### Shear modulus and Poisson's ratio of crystals that contain nitrogen

The table lists the shear modulus and Poisson's ratio of 6 crystals that contain nitrogen. All values were calculated with PBE+rVV10L in VASP.

```
crystal    structure  shear modulus (GPa)  Poisson's ratio
AlN        rock salt               219.30            0.166
TiN        rock salt               190.26            0.229
ScN        rock salt               159.70            0.190
GaN      zinc blende               102.75            0.255
AlBAsN           R3m               102.43            0.218
KMgScN2        P-4m2                21.97            0.302
```

The Poisson's ratio is highest for KMgScN2 (0.302) and lowest for AlN (0.166). Crystals with a higher Poisson's ratio mostly have a lower shear modulus. TiN is an exception. Its Poisson's ratio is higher than that of ScN (0.229 against 0.190). But its shear modulus is higher: 190.26 GPa against 159.70 GPa.